## Results for crystals of space group I-42d: band gap and lattice parameter a

The table below covers 10 crystals of space group I-42d. Its columns give the band gap and lattice parameter a. None of these values was measured. They come from MS-PBEl calculations in VASP 6.6.1.

| crystal | band gap (eV) | a (Å) |
|---|---|---|
| GaAuSe2 | 0.00 | 5.89 |
| AgInTe2 | 0.21 | 6.50 |
| GaCuSe2 | 0.27 | 5.63 |
| GaAgSe2 | 0.51 | 6.02 |
| MgGeAs2 | 1.01 | 6.01 |
| GaCuS2 | 1.01 | 5.36 |
| CuBSe2 | 1.69 | 5.29 |
| Hf2GeN4 | 1.94 | 7.33 |
| LiGaSe2 | 2.52 | 5.92 |
| HfGe2N4 | 2.72 | 7.28 |

- Of all crystals here, HfGe2N4 has the largest band gap: 2.72 eV. GaAuSe2 has the smallest band gap: 0.00 eV.
- Sort the crystals by the lattice parameter a, and the band gap shows no clear pattern.
- In the series GaCuSe2 0.27 eV, GaAgSe2 0.51 eV, GaAuSe2 0.00 eV, one element moves down its group. The band gap goes up at some steps and down at others.
- The 3 crystals that contain germanium have a mean band gap of 1.89 eV. For the others the mean is 0.89 eV.